**Calculated lattice parameter c, density and formation energy of crystals of space group P4_2/mmc that contain arsenic**

The table lists the lattice parameter c, density and formation energy of 8 crystals of space group P4_2/mmc that contain arsenic, calculated with PBEsol in VASP.

| crystal | c (Å) | density (g/cm³) | formation energy (eV/atom) |
|---|---|---|---|
| SrAgAs | 8.009 | 4.85 | -0.5184 |
| LiPbAs | 6.901 | 5.88 | -0.1721 |
| NaPbAs | 6.559 | 5.60 | -0.0289 |
| KPbAs | 6.404 | 5.14 | 0.1403 |
| AgPbAs | 6.900 | 7.89 | 0.2215 |
| AgSnAs | 6.364 | 6.55 | 0.2338 |
| CuPbAs | 7.658 | 7.41 | 0.2742 |
| AgGeAs | 5.487 | 6.45 | 0.3498 |

In most cases, the formation energy is higher where the density is higher. Compare AgPbAs and AgGeAs: density 7.89 g/cm³ against 6.45 g/cm³, formation energy 0.2215 eV/atom against 0.3498 eV/atom. Despite the higher density, AgPbAs has the lower formation energy. For AgPbAs the density is 7.89 g/cm³, the highest density listed. For SrAgAs it is 4.85 g/cm³, the lowest density listed. Down the group, in the series AgGeAs 6.45 g/cm³, AgSnAs 6.55 g/cm³, AgPbAs 7.89 g/cm³, the density increases step by step.